For 15 crystals of three elements, the elastic constant C44 and mean nearest-neighbour distance were calculated with MACE-MPA-0 using MACE. The values are given below.

```
crystal           structure  C44 (GPa)  mean nearest-neighbour distance (Å)
Sr2CaTe3              P-3m1         28                               3.2888
TiNbAl2             Heusler         47                               2.8023
Co2RhIr                R-3m        115                               2.6157
Fe2NiPt                P4mm        114                               2.5774
CuGeSe3                 R3c          6                               2.5264
Al2CoCu                P3m1         43                               2.5060
BeCd4Se5                I-4         24                               2.4723
LiGa4Fe6               R-3m         38                               2.4679
CdGeP2                I-42d         30                               2.4196
Cu4AsP                 P4mm         16                               2.4162
Al2Ni7Si2             P-6m2         57                               2.3497
Co2RuSi6              P-3m1         47                               2.3265
CaNbO3     cubic perovskite         38                               2.1864
SrTiN2               P4/nmm         46                               2.1015
Ga2CO                 P-6m2         81                               2.0667
```

The smallest mean nearest-neighbour distance is obtained for Ga2CO (2.0667 Å) and the largest mean nearest-neighbour distance for Sr2CaTe3 (3.2888 Å). The values of elastic constant C44 show no clear dependence on mean nearest-neighbour distance here.